Substitution energy and distance to the site's neighbours of point defects in crystals that contain silicon

Here we have 12 point defects in crystals that contain silicon. For each one, the substitution energy and distance to the site's neighbours were calculated with MACE-MPA-0+D3(BJ) in MACE.

| crystal | crystal structure | defect | substitution energy (eV) | mean distance to neighbours (Å) |
|---|---|---|---|---|
| SrSi2 | P4_132 | As-doped, cell of 24 atoms | -0.2 | 2.5103 |
| Co8Si7Ge | R3 | Fe-doped, cell of 32 atoms | -0.1 | 2.5096 |
| CdCuAgSiTe4 | I-4 | Au-doped, cell of 40 atoms | 0.8 | 2.7480 |
| SiGe | R-3m | In-doped, cell of 28 atoms | 0.9 | 2.5669 |
| Si5SnC6 | P3m1 | P-doped, cell of 48 atoms | 1.7 | 2.1628 |
| Si3Ge3N8 | R3 | In-doped, cell of 28 atoms | 2.0 | 2.0880 |
| Hf3Si3N8 | R3 | C-doped, cell of 28 atoms | 2.6 | 1.8374 |
| SiGeO4 | I4_1md | In-doped, cell of 36 atoms | 2.9 | 2.0550 |
| Si3N4 | P31c | Ga-doped, cell of 28 atoms | 3.0 | 1.8686 |
| MgSiO3 | Imm2 | Ge-doped, cell of 30 atoms | 3.0 | 1.8909 |
| ScTaSi2O8 | I-4m2 | Ge-doped, cell of 36 atoms | 3.7 | 1.7384 |
| Si2GeN4 | Cc | Sb-doped, cell of 28 atoms | 4.7 | 2.0299 |

In the table, Au-doped CdCuAgSiTe4 has the largest distance to the site's neighbours. That value is 2.7480 Å. At the other end sits Ge-doped ScTaSi2O8, with 1.7384 Å. Put the distance to the site's neighbours next to the substitution energy. Where the distance to the site's neighbours is larger, the substitution energy is mostly lower. Compare Sb-doped Si2GeN4 with C-doped Hf3Si3N8. The distance to the site's neighbours is 2.0299 Å for Sb-doped Si2GeN4 and 1.8374 Å for C-doped Hf3Si3N8. The substitution energy is 4.7 eV for Sb-doped Si2GeN4 and 2.6 eV for C-doped Hf3Si3N8. So here the trend breaks, since the substitution energy of Sb-doped Si2GeN4 is higher. Au-doped CdCuAgSiTe4 and As-doped SrSi2 are another case. Compare the distance to the site's neighbours first: 2.7480 Å for Au-doped CdCuAgSiTe4 and 2.5103 Å for As-doped SrSi2. So Au-doped CdCuAgSiTe4 has the larger distance to the site's neighbours. Now the substitution energy: 0.8 eV for Au-doped CdCuAgSiTe4 and -0.2 eV for As-doped SrSi2. So the substitution energy of Au-doped CdCuAgSiTe4 is higher, which goes against the tendency. Look at the 3 crystals that contain oxygen. On average their distance to the site's neighbours is 1.8948 Å. For the rest it is 2.2579 Å. The defects carry no charge. Their energies are given for exchange of atoms with the pure elements.